## Worked example: transverse speed of sound and elastic constant C33 of crystals that contain scandium

We start from a table of 13 crystals that contain scandium. The columns give the transverse speed of sound and elastic constant C33, which were obtained from PET-OMat-S calculations run in UPET 0.3.1.

```
crystal             transverse speed of sound (km/s)  C33 (GPa)
Sc2AlIn3N6 (P31m)                                3.3     204.91
ScZn2CuSe4 (I-42m)                               1.9      75.26
ScInN2 (P4/nmm)                                  4.1     268.15
Y2Sc3N5 (R-3m)                                   5.1     362.92
Sc3AlInN5 (R3m)                                  4.7     397.79
ScAl5N6 (R3)                                     5.5     258.70
NaScNi4Si2 (P-6m2)                               2.9      66.39
La2ScFeO6 (R-3)                                  3.0     227.93
Sc4GaN5 (R-3m)                                   4.8     400.65
NaLi6Sc (R-3m)                                   2.0      25.75
Sc2TlBi3 (P-6m2)                                 0.7      40.35
Sc2AlFeO6 (R-3)                                  4.5     242.57
LiScC2 (P4/nmm)                                  5.0     238.68
```

As a rule, transverse speed of sound and elastic constant C33 move together in this table. A higher transverse speed of sound tends to come with a higher elastic constant C33, though not in every case. Compare ScAl5N6 and Sc3AlInN5. ScAl5N6 has the higher transverse speed of sound, 5.5 km/s against 4.7 km/s. But its elastic constant C33, 258.70 GPa, is lower than the 397.79 GPa of Sc3AlInN5. Here is one more exception to the tendency. Compare LiScC2 (transverse speed of sound: 5.0 km/s, elastic constant C33: 238.68 GPa) with ScInN2 (transverse speed of sound: 4.1 km/s, elastic constant C33: 268.15 GPa). Of the two, LiScC2 has the higher transverse speed of sound, but its elastic constant C33 is lower.